**Calculated transverse speed of sound and longitudinal speed of sound for crystals that contain lead**

This table holds calculated transverse speed of sound and longitudinal speed of sound for 16 crystals that contain lead. The calculations used PET-OMAD-S and were run in UPET 0.3.1.

```json
[
  {"crystal": "V10SiPbB4 (I422)", "transverse speed of sound (km/s)": 4.372, "longitudinal speed of sound (km/s)": 7.307},
  {"crystal": "Mg3PbS4 (Pm-3m)", "transverse speed of sound (km/s)": 3.103, "longitudinal speed of sound (km/s)": 5.359},
  {"crystal": "Sc3GaPb (Pm-3m)", "transverse speed of sound (km/s)": 2.702, "longitudinal speed of sound (km/s)": 4.461},
  {"crystal": "Sr3PbS4 (Pm-3m)", "transverse speed of sound (km/s)": 2.530, "longitudinal speed of sound (km/s)": 4.427},
  {"crystal": "In3Ru2Pb (Fmmm)", "transverse speed of sound (km/s)": 2.291, "longitudinal speed of sound (km/s)": 4.193},
  {"crystal": "MgPb3S4 (Pm-3m)", "transverse speed of sound (km/s)": 2.132, "longitudinal speed of sound (km/s)": 3.859},
  {"crystal": "MgSn2PbTe4 (Imma)", "transverse speed of sound (km/s)": 1.850, "longitudinal speed of sound (km/s)": 3.313},
  {"crystal": "PbS (rock salt)", "transverse speed of sound (km/s)": 1.808, "longitudinal speed of sound (km/s)": 3.354},
  {"crystal": "YAuPb (half-Heusler)", "transverse speed of sound (km/s)": 1.768, "longitudinal speed of sound (km/s)": 3.341},
  {"crystal": "Sn3PbTe4 (Pm-3m)", "transverse speed of sound (km/s)": 1.740, "longitudinal speed of sound (km/s)": 3.165},
  {"crystal": "Pb2SeS (C2/m)", "transverse speed of sound (km/s)": 1.711, "longitudinal speed of sound (km/s)": 3.180},
  {"crystal": "PdPtPbSb (P3m1)", "transverse speed of sound (km/s)": 1.554, "longitudinal speed of sound (km/s)": 3.470},
  {"crystal": "Pt3Pb (Cu3Au type)", "transverse speed of sound (km/s)": 1.549, "longitudinal speed of sound (km/s)": 3.567},
  {"crystal": "WPbS4 (I4_1/a)", "transverse speed of sound (km/s)": 1.448, "longitudinal speed of sound (km/s)": 3.136},
  {"crystal": "Cu2HgPbTe4 (I-42m)", "transverse speed of sound (km/s)": 1.368, "longitudinal speed of sound (km/s)": 3.010},
  {"crystal": "GeSn2Pb4C (P3m1)", "transverse speed of sound (km/s)": 1.020, "longitudinal speed of sound (km/s)": 2.535}
]
```

The highest transverse speed of sound in the table belongs to V10SiPbB4 (4.372 km/s), the lowest to GeSn2Pb4C (1.020 km/s). Where the transverse speed of sound is higher, the longitudinal speed of sound is mostly higher too. Against this trend, MgSn2PbTe4 has a longitudinal speed of sound of 3.313 km/s, which is lower than the 3.567 km/s of Pt3Pb, although its transverse speed of sound of 1.850 km/s is higher than the 1.549 km/s of Pt3Pb.